# Electron affinity and band gap of sheets that contain selenium

The following table gathers the electron affinity and band gap of 18 sheets that contain selenium. All values come from calculations with HSE06@PBE, carried out in GPAW. All crystal structures had first been relaxed with r2SCAN+D3(BJ), and the calculations were then carried out on those structures.

```
crystal                        form  electron affinity (eV)  band gap (eV)
ZrHf2Se6                   2 layers                    4.67          1.313
Pt2SnSe4S2             single layer                    4.11          2.345
BiSbTeSe2                  3 layers                    4.54          1.052
MoTeSe                     4 layers                    4.08          0.970
InSe                       4 layers                    3.86          1.929
MoSe2                      2 layers                    3.56          1.713
AgBiP2Se6                  2 layers                    3.72          2.309
GeSn3Se8               single layer                    5.23          1.103
Nb2SeS3Br4                 2 layers                    3.66          2.159
In2Se3                     2 layers                    4.35          1.519
Zr2HfSe6                   3 layers                    4.73          1.284
NbSeSBr2               single layer                    3.83          2.035
SnSe2       turned 180°, Se over Se                    5.11          1.327
GaIn2Se3                   2 layers                    4.09          1.876
Ga2SeS                 single layer                    3.36          3.113
ZrHf3Se8               single layer                    4.63          1.378
As2Se3                     2 layers                    4.21          1.175
GeAsSe                     2 layers                    3.57          2.576
```

- The table suggests that the electron affinity generally runs against the band gap: crystals whose band gap is larger mostly have an electron affinity that is smaller.
- Pt2SnSe4S2 is one case that doesn't fit. Its band gap of 2.345 eV is larger than the 1.713 eV of MoSe2. Its electron affinity of 4.11 eV is larger than the 3.56 eV of MoSe2.
- Of the crystals in the table, GeSn3Se8 has the largest electron affinity, 5.23 eV, and Ga2SeS the smallest, 3.36 eV.